A table of band gaps for crystals that contain indium

Using r2SCAN+rVV10 in VASP, we obtained the band gaps of 8 crystals that contain indium. The table shows them. Structural relaxation was done separately, with PBEsol. Mean atomic masses are taken from the formula alone.

| crystal | structure | mean atomic mass (u) | band gap (eV) |
|---|---|---|---|
| In3SbAs2 | Imm2 | 102.7 | 0.0 |
| GaIn4Sb3As2 | Cm | 104.4 | 0.0 |
| Ga3InO6 | Cm | 42.0 | 2.2 |
| GaInSb2N4 | P3m1 | 60.5 | 0.0 |
| ScAlInN3 | Imm2 | 38.1 | 2.4 |
| GaInSbP | P3m1 | 84.3 | 0.0 |
| In3SbP2 | Imm2 | 88.0 | 0.4 |
| YSc2In2N5 | C2/m | 47.8 | 1.8 |

The mean band gap is 0.1 eV among the 5 crystals that contain antimony and 2.1 eV among the remaining ones. Mean atomic mass and band gap mostly run in opposite directions. A higher mean atomic mass usually comes with a smaller band gap. In3SbP2 and GaInSb2N4 go against this trend. The mean atomic mass of In3SbP2 is higher (88.0 u against 60.5 u). Yet its band gap is larger: 0.4 eV against 0.0 eV.